Table of surface energy, mean nearest-neighbour distance and minimum direct gap for films that contain arsenic

For this exercise we computed the surface energy, mean nearest-neighbour distance and minimum direct gap of 9 films that contain arsenic with LDA, using GPAW, and collected the results in the following table.

<table>
<tr><th>crystal</th><th>crystal structure</th><th>film</th><th>surface energy (J/m²)</th><th>mean nearest-neighbour distance (Å)</th><th>minimum direct gap (eV)</th></tr>
<tr><td>In2SbAs(11-20)</td><td>R3m</td><td>4.4 Å</td><td>0.5</td><td>2.6130</td><td>1.5</td></tr>
<tr><td>InAgAsI(11-20)</td><td>R3m</td><td>8.6 Å</td><td>0.4</td><td>2.5714</td><td>1.2</td></tr>
<tr><td>In3As2P(100)</td><td>C2</td><td>18.9 Å</td><td>0.7</td><td>2.5470</td><td>0.5</td></tr>
<tr><td>Ga3Sb2As(100)</td><td>I-4m2</td><td>4.2 Å</td><td>0.6</td><td>2.4907</td><td>0.8</td></tr>
<tr><td>Ga2InAs3(100)</td><td>Imm2</td><td>6.1 Å</td><td>0.8</td><td>2.4596</td><td>0.7</td></tr>
<tr><td>AlGa4As5(010)</td><td>Cm</td><td>8.0 Å</td><td>0.8</td><td>2.4222</td><td>1.2</td></tr>
<tr><td>GaAs(10-10)</td><td>wurtzite</td><td>3.4 Å</td><td>0.6</td><td>2.3950</td><td>1.9</td></tr>
<tr><td>Al2GaAsP2(11-20)</td><td>P3m1</td><td>7.8 Å</td><td>1.0</td><td>2.3427</td><td>1.4</td></tr>
<tr><td>BeGeAs2(11-20)</td><td>R3m</td><td>3.8 Å</td><td>0.8</td><td>2.2265</td><td>1.3</td></tr>
</table>

The mean nearest-neighbour distance ranges from 2.2265 Å for BeGeAs2(11-20) up to 2.6130 Å for In2SbAs(11-20). There is a general tendency in the table for the surface energy to decrease as the mean nearest-neighbour distance increases. You can see an exception in Ga2InAs3(100) and GaAs(10-10): Ga2InAs3(100) has the larger mean nearest-neighbour distance of the two, 2.4596 Å compared with 2.3950 Å, and still its surface energy (0.8 J/m²) is higher than that of GaAs(10-10) (0.6 J/m²).